## The mean nearest-neighbour distance and surface energy of films with (10-11) faces

The table below lists the mean nearest-neighbour distance and surface energy of 12 films with (10-11) faces, calculated with PET-OMat-S in UPET.

| crystal | crystal structure | film | mean nearest-neighbour distance (Å) | surface energy (J/m²) |
|---|---|---|---|---|
| MgZn2N2(10-11) | P-3m1 | 7.7 Å | 2.094 | 0.925 |
| NiTe2(10-11) | CdI2 type | 11.1 Å | 2.544 | 0.340 |
| Fe3Ni2(10-11) | R-3m | 9.9 Å | 2.396 | 2.410 |
| AgAu4(10-11) | R-3m | 5.0 Å | 2.798 | 0.785 |
| SrCd2As2(10-11) | P-3m1 | 3.4 Å | 2.793 | 0.435 |
| NaIn2(10-11) | P6/mmm | 11.1 Å | 3.107 | 0.281 |
| Mo2N(10-11) | R-3m | 9.8 Å | 2.098 | 2.095 |
| Hf2P2S(10-11) | P-3m1 | 6.2 Å | 2.455 | 0.778 |
| Li2HfN2(10-11) | P-3m1 | 5.0 Å | 2.052 | 1.319 |
| Ag6Au7(10-11) | R-3m | 4.6 Å | 2.792 | 0.705 |
| SrZn2Sb2(10-11) | P-3m1 | 13.8 Å | 2.821 | 0.449 |
| Cu(10-11) | hcp | 3.9 Å | 2.501 | 1.539 |

Among these crystals, the mean nearest-neighbour distance is largest for NaIn2(10-11) (3.107 Å) and smallest for Li2HfN2(10-11) (2.052 Å). As a general tendency, rather than a rule, the crystals with a larger mean nearest-neighbour distance are those with a lower surface energy. The tendency does not hold for Fe3Ni2(10-11) and Li2HfN2(10-11). The mean nearest-neighbour distance is 2.396 Å for Fe3Ni2(10-11) and 2.052 Å for Li2HfN2(10-11), but the surface energy of Fe3Ni2(10-11), 2.410 J/m², is higher than the 1.319 J/m² of Li2HfN2(10-11). The same irregularity appears for AgAu4(10-11) relative to NiTe2(10-11). Here AgAu4(10-11) has the larger mean nearest-neighbour distance of the two, with 2.798 Å against 2.544 Å, and yet its surface energy is higher, amounting to 0.785 J/m² as against 0.340 J/m² for NiTe2(10-11). A similar mean nearest-neighbour distance, 2.094 Å for MgZn2N2(10-11) and 2.098 Å for Mo2N(10-11), does not imply a similar surface energy: the values are 0.925 J/m² and 2.095 J/m².